Crystals that contain mercury: minimum optical phonon frequency, maximum zone-centre phonon frequency without LO shift, formation energy and minimum direct gap

For 13 crystals that contain mercury, minimum optical phonon frequency, maximum zone-centre phonon frequency without LO shift, formation energy and minimum direct gap as calculated with PBE using GPAW 26.7.0.

```
crystal             min. optical phonon at Γ (cm⁻¹)  max. phonon at Γ, no LO shift (cm⁻¹)  formation energy (eV/atom)  minimum direct gap (eV)
Hg2As3I (C2/c)                                   25                                247.92                     -0.1291                    0.745
HgTe (P3_221)                                    16                                164.10                     -0.1353                    0.637
HgPbTeS (P3m1)                                   12                                177.09                     -0.1794                    0.386
Zn3HgTe4 (P3m1)                                  23                                183.24                     -0.3771                    0.329
MgHg2Te3 (I-4m2)                                 22                                244.80                     -0.4146                    0.155
Zn2HgTe2Se (I-4m2)                               27                                181.48                     -0.4187                    0.160
Zn2HgSe2S (I-4m2)                                30                                266.38                     -0.5589                    0.379
MgHgSe2 (R3m)                                    34                                260.05                     -0.7390                    0.301
MgHgS2 (R3m)                                     47                                317.69                     -0.8012                    0.798
HgPb2TeO6 (Fm-3m)                              -211                                697.50                     -0.8092                    0.244
HgAs2O6 (P-31m)                                  89                                686.83                     -0.9698                    1.250
Mg3HgO4 (Cmmm)                                   95                                546.36                     -1.9400                    1.146
MgHgF4 (Cmmm)                                    47                                459.28                     -2.4304                    2.501
```

Mostly, a crystal with a higher formation energy has a lower minimum optical phonon frequency. For Hg2As3I the formation energy is higher than for HgPb2TeO6 (-0.1291 eV/atom, -0.8092 eV/atom), but the minimum optical phonon frequency is higher (25 cm⁻¹, -211 cm⁻¹). 6 crystals contain tellurium. Their mean minimum optical phonon frequency is -18 cm⁻¹, that of the others 52 cm⁻¹. Of all entries, Mg3HgO4 has the highest minimum optical phonon frequency and HgPb2TeO6 the lowest minimum optical phonon frequency, with 95 cm⁻¹ and -211 cm⁻¹. The phonon frequencies include negative values. These mark imaginary modes, so the structure is not stable in this form.